Results for crystals of space group I-42d that contain tellurium: density, lattice parameter a and band gap

The following table contains calculated values of the density, lattice parameter a and band gap for 8 crystals of space group I-42d that contain tellurium. The calculations were performed in the unnamed plane-wave code with r2SCAN+SOC. The mean atomic mass is not a calculated result. It follows directly from the chemical formula.

```
crystal  density (g/cm³)   a (Å)  band gap (eV)  mean atomic mass (u)
AgInTe2             5.82  6.5195          0.360                 119.5
MgHgTe2             5.79  6.4903          1.010                 120.0
YCuTe2              5.10  6.4319          1.291                 101.9
AlAgTe2             5.27  6.3744          1.528                  97.5
TlCuTe2             6.93  6.2993          0.000                 130.8
ScCuTe2             4.97  6.2385          1.121                  90.9
InCuTe2             5.93  6.2353          0.244                 108.4
ZnBeTe2             5.38  5.8999          2.096                  82.4
```

- As a rule, though not without exceptions, the crystals with the larger band gap are those with the lower mean atomic mass.
- One exception is MgHgTe2, compared with InCuTe2. Although the band gap of MgHgTe2 is larger (1.010 eV against 0.244 eV), its mean atomic mass (120.0 u) is higher than that of InCuTe2 (108.4 u).
- Of the crystals in the table, ZnBeTe2 has the largest band gap, at 2.096 eV, and TlCuTe2 has the smallest, at 0.000 eV.